The values in the table come from r2SCAN calculations in the unnamed code and give the volume per atom, phonon-limited resistivity at 300 K, density of states near the Fermi level and product of resistivity and mean free path of 11 crystals that contain palladium.

| crystal | volume per atom (Å³) | resistivity from phonons at 300 K (μΩ cm) | DOS within 0.2 eV of the Fermi level (states/eV per atom) | resistivity × mean free path (×10⁻¹⁶ Ω m²) |
|---|---|---|---|---|
| Pd3Pt (Cu3Au type) | 15.0 | 11 | 1.88 | 4.49 |
| PdPt (R-3m) | 15.1 | 10 | 1.80 | 4.52 |
| TiPd2 (Immm) | 15.2 | 12 | 0.48 | 13.69 |
| TaPd2 (Immm) | 15.5 | 17 | 0.56 | 9.78 |
| NbPd2 (Immm) | 15.6 | 12 | 0.59 | 8.50 |
| InPd5 (P-62m) | 15.6 | 9 | 0.69 | 10.79 |
| AgPd (R-3m) | 15.9 | 3 | 0.45 | 9.50 |
| TaPd (P4/nmm) | 16.4 | 15 | 0.50 | 12.11 |
| ScPd2Sn (Heusler) | 17.5 | 50 | 0.45 | 14.02 |
| LuPd2Sn (Heusler) | 18.5 | 44 | 0.41 | 13.83 |
| PdSn2 (fluorite) | 22.7 | 12 | 0.36 | 11.80 |

The phonon-limited resistivity at 300 K ranges from 3 μΩ cm for AgPd to 50 μΩ cm for ScPd2Sn. The phonon-limited resistivity at 300 K and the product of resistivity and mean free path largely go together: a higher phonon-limited resistivity at 300 K usually comes with a larger product of resistivity and mean free path. Compared with AgPd, Pd3Pt has a higher phonon-limited resistivity at 300 K, 11 μΩ cm against 3 μΩ cm, but a product of resistivity and mean free path that is smaller, 4.49 ×10⁻¹⁶ Ω m² against 9.50 ×10⁻¹⁶ Ω m². The 3 crystals that contain tin have a mean phonon-limited resistivity at 300 K of 35 μΩ cm, the others a mean of 11 μΩ cm.